### Band gap and density for a set of crystals that contain arsenic

For each of 13 crystals that contain arsenic, the table shows the band gap and density. These figures were computed with SCAN+rVV10, using VASP.

```
crystal       structure  band gap (eV)  density (g/cm³)
MoAs            WC type            0.0             8.99
Mo3AsP2           P-62c            0.0             7.96
SrTaNiAs2         I-4m2            0.0             7.83
CdSnAs2           I-42d            0.0             5.65
InAs           wurtzite            0.0             5.63
InAs        zinc blende            0.0             5.62
GaInSbAs           P3m1            0.0             5.58
In4SbAs2P         P-42m            0.0             5.48
GaAs        zinc blende            0.7             5.34
AlIn3As4           P3m1            0.4             5.23
AlGa2InAs4         Amm2            0.6             5.04
AsS         zinc blende            0.0             3.52
Al3AsP2           P-4m2            1.6             2.86
```

In most pairs of crystals, the one with the higher density has the smaller band gap. Compare GaAs with AsS. With 5.34 g/cm³ against 3.52 g/cm³, GaAs has the higher density. Its band gap, however, is larger, at 0.7 eV against 0.0 eV. The density is highest for MoAs, at 8.99 g/cm³, and lowest for Al3AsP2, at 2.86 g/cm³. These are calculated crystals, and the calculations do not show that all of them can be made. Some have never existed outside of paper.